The table lists the mean nearest-neighbour distance, minimum direct gap and density of 8 crystals that contain sulfur, calculated with rVV10 in VASP 6.6.1. The mean atomic mass is not a calculated result but follows from the formula.

| crystal | structure | mean nearest-neighbour distance (Å) | mean atomic mass (u) | minimum direct gap (eV) | density (g/cm³) |
|---|---|---|---|---|---|
| Sb2S3 | Pnma | 2.5681 | 67.94 | 1.2 | 4.42 |
| Na2S | antifluorite | 2.8201 | 26.01 | 2.3 | 1.88 |
| HfSeS | P-3m1 | 2.6374 | 96.51 | 1.0 | 6.61 |
| ZnS | R3m | 2.3629 | 48.72 | 1.8 | 3.98 |
| ZrS3 | P2_1/m | 2.3655 | 46.85 | 1.3 | 3.64 |
| ZrS2 | P6_3mc | 2.5896 | 51.78 | 1.4 | 3.68 |
| ZnPbS2 | P3m1 | 2.4915 | 84.17 | 1.5 | 5.21 |
| Cu2C2SN2O | Pm | 1.4229 | 28.40 | 2.3 | 2.96 |

As the mean atomic mass rises, the minimum direct gap mostly drops, though not in every case. Despite a mean atomic mass of 84.17 u, higher than the 46.85 u of ZrS3, ZnPbS2 has a minimum direct gap of 1.5 eV, which is larger than the 1.3 eV of ZrS3.